## Crystals of space group Cmmm that contain oxygen, calculated volume per atom and minimum direct gap

Values of volume per atom and minimum direct gap for 11 crystals of space group Cmmm that contain oxygen are given below. They were calculated with VASP 6.6.1 at the LDA level. The mean atomic mass is not a calculated result. It follows from the formula.

```
crystal	volume per atom (Å³)	minimum direct gap (eV)	mean atomic mass (u)
SnTeO4	13.1	1.83	51.7
ZrHf3O8	12.2	3.73	62.9
HfSnO4	12.0	2.42	60.2
TiPbO4	11.9	0.85	53.2
TiSnO4	11.0	1.72	38.4
SiTeO4	10.8	0.81	36.6
GeSnO4	10.5	1.21	42.6
ZrSiO4	10.1	1.34	30.6
ZrGe3O8	10.0	2.05	36.4
TiGeO4	9.7	1.21	30.7
Si3GeO8	8.1	3.96	23.7
```

Where the mean atomic mass is higher, the volume per atom is mostly larger too. An exception: HfSnO4 has a higher mean atomic mass than SnTeO4 (60.2 u against 51.7 u), yet its volume per atom of 12.0 Å³ is smaller than the 13.1 Å³ of SnTeO4. The volume per atom grows at each step down the group in the series TiGeO4 9.7 Å³, TiSnO4 11.0 Å³, TiPbO4 11.9 Å³. Of all crystals listed, SnTeO4 has the largest volume per atom (13.1 Å³) and Si3GeO8 the smallest (8.1 Å³).